Using VASP with HSE06, I calculated the band gaps of 12 crystals that contain scandium, as listed below. The geometries came from an earlier relaxation with r2SCAN. The mean atomic mass did not need a calculation and simply followed from the chemical formula.

\begin{tabular}{lrrr}
\hline
crystal & structure & mean atomic mass (u) & band gap (eV) \\
\hline
ScAlN2 & P4/mmm & 25 & 1.82 \\
ScN & rock salt & 29 & 0.90 \\
ScN & zinc blende & 29 & 3.64 \\
YSc4BN6 & P2/m & 30 & 1.27 \\
ScAlGa2O6 & P-6m2 & 31 & 4.35 \\
Sc5GaN6 & P-6m2 & 32 & 2.10 \\
ScAl2GeNO & R-3m & 34 & 0.00 \\
Sc2TiInO6 & R3 & 35 & 0.00 \\
LaSc6GaN8 & C2/m & 37 & 0.65 \\
ScGa2N3 & Immm & 38 & 2.88 \\
YSc2P3 & P4/mmm & 45 & 0.00 \\
Li2ScBiS4 & C2/m & 50 & 2.47 \\
\hline
\end{tabular}

There was no clear trend between the band gap and the mean atomic mass in this set.